The table lists band gap and mean nearest-neighbour distance for 19 crystals that contain fluorine, calculated at the PBEsol level with Quantum ESPRESSO. Values of mean atomic mass come from the chemical formula rather than from the calculations. Measured band gaps are usually larger than those from PBEsol.

\begin{tabular}{lrrrr}
\hline
crystal & structure & mean atomic mass (u) & band gap (eV) & mean nearest-neighbour distance (Å) \\
\hline
Ba4I3ClF4 & I4mm & 87 & 4.034 & 2.91 \\
LaYCF & P3m1 & 65 & 0.000 & 2.52 \\
AgF & P6\_3/mmc & 63 & 0.000 & 2.37 \\
BiHF2 & P4/mmm & 62 & 0.000 & 2.20 \\
BaF2 & fluorite & 58 & 6.774 & 2.66 \\
Rb2BaZnF6 & P4/mmm & 49 & 3.940 & 2.35 \\
TaNbO4F2 & P4/mmm & 47 & 1.218 & 1.95 \\
CsCaF3 & cubic perovskite & 46 & 7.102 & 2.43 \\
Na5Br4F & I4/mmm & 45 & 3.386 & 2.65 \\
CsHF2 & I4/mcm & 43 & 6.585 & 1.63 \\
LiAg2F4 & spinel & 43 & 0.000 & 2.03 \\
YOF & P4/nmm & 41 & 5.028 & 2.30 \\
Na2YS2F & Cmmm & 36 & 1.392 & 2.48 \\
K3SF & Pm-3m & 34 & 2.466 & 2.70 \\
ZrFeF6 & Fm-3m & 33 & 0.000 & 2.01 \\
CaZnF4 & Cmmm & 30 & 4.909 & 2.06 \\
CaCuF4 & I4/mcm & 30 & 0.831 & 1.97 \\
Na5Cl4F & I4/mmm & 28 & 4.280 & 2.58 \\
NaF & P6\_3/mmc & 21 & 5.515 & 2.26 \\
\hline
\end{tabular}

The mean atomic mass and the band gap show no clear relation in this table. The 3 crystals that contain barium have a mean band gap of 4.916 eV, the others one of 2.670 eV.